## Data set of crystals that contain phosphorus with formation energy, volume per atom, minimum direct gap and density

Each row holds one of 10 crystals that contain phosphorus, together with its formation energy, volume per atom, minimum direct gap and density. The values come from r2SCAN calculations run in VASP.

| crystal | formation energy (eV/atom) | volume per atom (Å³) | minimum direct gap (eV) | density (g/cm³) |
|---|---|---|---|---|
| Al5InP6 (P31m) | -0.6778 | 21.25 | 2.6 | 2.8 |
| Ga2B3P2N3 (Cm) | -0.4111 | 10.33 | 2.3 | 4.4 |
| Ga5AsP4 (Cm) | -0.5049 | 20.72 | 2.0 | 4.4 |
| Al2PN (Pmc2_1) | -1.0072 | 14.71 | 1.2 | 2.8 |
| In2B3P2N3 (Cm) | -0.1540 | 11.75 | 1.1 | 5.2 |
| Ga2CuPSe2 (I-4m2) | -0.5484 | 21.28 | 0.6 | 5.1 |
| Al2In4SbP5 (Cm) | -0.3795 | 25.23 | 0.5 | 4.3 |
| AlTlAsP (R3m) | -0.2299 | 25.08 | 0.5 | 5.6 |
| PtP2 (C2/c) | -0.6835 | 16.86 | 0.5 | 8.4 |
| Ga2InSb2P (I-4m2) | -0.2238 | 27.71 | 0.2 | 5.3 |

At the top end of the minimum direct gap range stands Al5InP6 with 2.6 eV. The bottom end is Ga2InSb2P with 0.2 eV. Sorting by density brings out a trend: the minimum direct gap is mostly smaller where the density is higher, even if not in every case. Not every pair follows this. In2B3P2N3 has a higher density than Al2In4SbP5, 5.2 g/cm³ against 4.3 g/cm³, yet its minimum direct gap is larger: 1.1 eV against 0.5 eV.